### Computed volume per atom and density of crystals of four elements

This table covers 9 crystals of four elements. Their volume per atom and density were obtained from calculations with MACE-MPA-0 in MACE. The mean atomic mass is determined by the formula and is independent of the calculations.

| crystal | volume per atom (Å³) | mean atomic mass (u) | density (g/cm³) |
|---|---|---|---|
| GaIn6SbAs6 (R3m) | 29.731 | 95 | 5.306 |
| La2TiNiS6 (Fm-3m) | 20.277 | 58 | 4.723 |
| Ta2WSi4Ge (Pmm2) | 15.434 | 91 | 9.827 |
| TaW2MoP4 (P-6m2) | 14.485 | 96 | 11.012 |
| Mg2Zn3Cd3O8 (P3m1) | 13.978 | 44 | 5.272 |
| Ta2VSiC2 (I4mm) | 13.123 | 77 | 9.805 |
| Mg2ZrGeO6 (R3) | 10.998 | 31 | 4.657 |
| ScAlGa2N4 (Cm) | 9.965 | 33 | 5.570 |
| Mg14MnCuO16 (P4/mmm) | 9.780 | 22 | 3.792 |

Of all entries, the highest density belongs to TaW2MoP4 (11.012 g/cm³) and the lowest density to Mg14MnCuO16 (3.792 g/cm³). In most pairs of crystals, the one whose mean atomic mass is higher also has the higher density. One departure from the trend concerns GaIn6SbAs6 and Ta2VSiC2. The mean atomic mass is 95 u for GaIn6SbAs6 and 77 u for Ta2VSiC2, while the density is 5.306 g/cm³ and 9.805 g/cm³ respectively, so the density of GaIn6SbAs6 is lower. Although its atoms are heavier, GaIn6SbAs6 is the less dense of the two because they take up more room, with a volume per atom of 29.731 Å³ against 13.123 Å³ for Ta2VSiC2. Likewise, La2TiNiS6 and ScAlGa2N4 do not follow the pattern. With 58 u, La2TiNiS6 has the higher mean atomic mass of the two, compared with 33 u for ScAlGa2N4, yet the density of La2TiNiS6 (4.723 g/cm³) is lower than that of ScAlGa2N4 (5.570 g/cm³). La2TiNiS6 is less dense than ScAlGa2N4 despite its heavier atoms. Each atom occupies more space, 20.277 Å³ compared with 9.965 Å³, and this accounts for the difference. Averaged over the 3 crystals that contain tantalum, the density is 10.215 g/cm³, compared with 4.887 g/cm³ for the remaining entries. Although their mean atomic mass is almost equal (95 u for GaIn6SbAs6, 96 u for TaW2MoP4), the two crystals differ markedly in density, with 5.306 g/cm³ and 11.012 g/cm³.